## Elastic constant C11 and elastic constant C12 of crystals that contain gold

This table presents the elastic constant C11 and elastic constant C12 of 15 crystals that contain gold. The values were computed with PBEsol using Quantum ESPRESSO. The column for mean atomic mass follows from the formula of each crystal and does not depend on the calculations.

| crystal | structure | mean atomic mass (u) | C11 (GPa) | C12 (GPa) |
|---|---|---|---|---|
| LiAu | CsCl type | 101.95 | 67 | 72 |
| InAuS2 | R-3m | 93.98 | 75 | 36 |
| RbAuTe | P6_3/mmc | 136.68 | 82 | 53 |
| GaAuS2 | R-3m | 82.70 | 100 | 40 |
| NaAuTe | P6_3/mmc | 115.85 | 111 | 73 |
| CdAg2Au | Heusler | 131.28 | 113 | 124 |
| AlAuS2 | R-3m | 72.02 | 114 | 39 |
| TiInAu2 | Heusler | 139.16 | 148 | 143 |
| Al2Au | antifluorite | 83.64 | 154 | 96 |
| ZrInAu2 | Heusler | 150.00 | 157 | 137 |
| InAu3 | Cu3Au type | 176.43 | 160 | 134 |
| HfInAu2 | Heusler | 171.81 | 162 | 142 |
| TiAlAu2 | Heusler | 117.20 | 167 | 153 |
| ZrAlAu | half-Heusler | 105.06 | 191 | 97 |
| SrAuO2 | P4/mmm | 79.15 | 306 | 140 |

The elastic constant C11 ranges from 67 GPa for LiAu to 306 GPa for SrAuO2. A higher elastic constant C11 is usually accompanied by a higher elastic constant C12 in this table. Not every pair follows the trend. ZrAlAu, whose elastic constant C11 is higher than that of TiInAu2 (191 GPa versus 148 GPa), has an elastic constant C12 of 97 GPa, which is lower than the 143 GPa found for TiInAu2. Descending one group of the periodic table, as in TiInAu2 148 GPa, ZrInAu2 157 GPa, HfInAu2 162 GPa, the elastic constant C11 rises steadily.